Point defects in crystals that contain germanium: maximum shift of a host atom and defect formation energy

The table below lists the maximum shift of a host atom and defect formation energy of 13 point defects in crystals that contain germanium, all calculated with PET-OMat-S in UPET.

| crystal | crystal structure | defect | max. shift of a host atom (Å) | defect formation energy (eV) |
|---|---|---|---|---|
| Si5Ge2SnC4 | P3m1 | Si-on-Ge antisite (3-fold site), cell of 36 atoms | 0.044 | −0.29 |
| Ge3C | P3m1 | H interstitial, cell of 37 atoms | 0.549 | 0.01 |
| Si8GeC3 | Cm | Ge-on-C antisite (site 1 of 3), cell of 36 atoms | 0.647 | 0.02 |
| Si7Ge | P-43m | Ge-on-Si antisite (next to 1 Ge and 3 Si), cell of 32 atoms | 0.042 | 0.05 |
| Si5Ge6Sn | Cm | Sn-on-Si antisite (site 4 of 5), cell of 36 atoms | 0.182 | 0.21 |
| Ni6SiGe | P4/mmm | Ni vacancy (next to 8 Ni and 4 Si), cell of 31 atoms | 0.078 | 1.46 |
| NiPdGe | P4/nmm | Ni-on-Ge antisite, cell of 24 atoms | 0.096 | 2.05 |
| Ge3Sn | P3m1 | Sn vacancy, cell of 35 atoms | 0.545 | 2.27 |
| Si5Ge3 | Amm2 | Ge vacancy (site 2 of 2), cell of 31 atoms | 2.164 | 2.81 |
| W2Si3Ge | Amm2 | W vacancy (next to 2 Ge and 8 Si), cell of 35 atoms | 0.133 | 3.04 |
| YTiGe | P4/nmm | Y vacancy, cell of 23 atoms | 0.094 | 3.13 |
| SiGe | Cm | Ge vacancy (next to 1 Ge and 3 Si), cell of 35 atoms | 0.329 | 3.31 |
| TiVSi2Ge2 | F222 | Ge-on-Ti antisite, cell of 36 atoms | 0.118 | 4.63 |

The Ge vacancy in Si5Ge3 has the largest maximum shift of a host atom in the table at 2.164 Å, and the Ge-on-Si antisite in Si7Ge the smallest at 0.042 Å. I don't see any clear relation between maximum shift of a host atom and defect formation energy in this table. With maximum shift of a host atom values of 0.549 Å and 0.545 Å, the H interstitial in Ge3C and the Sn vacancy in Ge3Sn are almost level. Their defect formation energy is not, at 0.01 eV for the H interstitial in Ge3C and 2.27 eV for the Sn vacancy in Ge3Sn.